Table of ionisation energy, electron affinity and band gap for films with (100) faces

Listed below are the ionisation energy, electron affinity and band gap of 12 films with (100) faces. All values were obtained from PBE calculations in SIESTA 5.4.2. The structures used in these calculations had previously been relaxed with PBEsol.

| crystal | crystal structure | film | ionisation energy (eV) | electron affinity (eV) | band gap (eV) |
|---|---|---|---|---|---|
| SiGeO4(100) | Pmn2_1 | 4.2 Å | 7.147 | 6.85 | 0.301 |
| SiGeSn(100) | C2/m | 12.4 Å, H-capped | 4.239 | 3.85 | 0.389 |
| NbBiTe4(100) | Pmn2_1 | 5.7 Å | 4.714 | 4.32 | 0.397 |
| AlGa2P3(100) | Imm2 | 5.8 Å | 5.398 | 4.99 | 0.412 |
| Ga3In2As5(100) | I-4m2 | 8.2 Å | 4.757 | 3.76 | 0.996 |
| SiGe(100) | Imm2 | 7.9 Å, H-capped | 4.584 | 3.32 | 1.268 |
| ZnGeN2(100) | Pna2_1 | 5.4 Å | 5.456 | 3.72 | 1.731 |
| TaNbO5(100) | Pmn2_1 | 3.8 Å | 6.556 | 3.84 | 2.715 |
| ZrO2(100) | P4_2/nmc | 3.6 Å | 5.993 | 2.49 | 3.506 |
| Sc2O3(100) | C2/m | 5.6 Å | 6.173 | 2.33 | 3.840 |
| BaSrHf2O6(100) | I-42m | 5.8 Å | 4.563 | 0.60 | 3.962 |
| Cs5Br4Cl(100) | I4/m | 22.6 Å | 5.158 | 0.82 | 4.340 |

Among the listed crystals, the electron affinity is largest for SiGeO4(100) (6.85 eV) and smallest for BaSrHf2O6(100) (0.60 eV). The band gap tends to decrease as the electron affinity increases: crystals whose electron affinity is larger mostly have a smaller band gap. One deviation concerns AlGa2P3(100) and SiGeSn(100): with 4.99 eV against 3.85 eV, AlGa2P3(100) has the larger electron affinity, yet its band gap, 0.412 eV, is larger than the 0.389 eV of SiGeSn(100). A similar electron affinity does not imply a similar band gap, as seen for SiGeSn(100) (3.85 eV, 0.389 eV) and TaNbO5(100) (3.84 eV, 2.715 eV).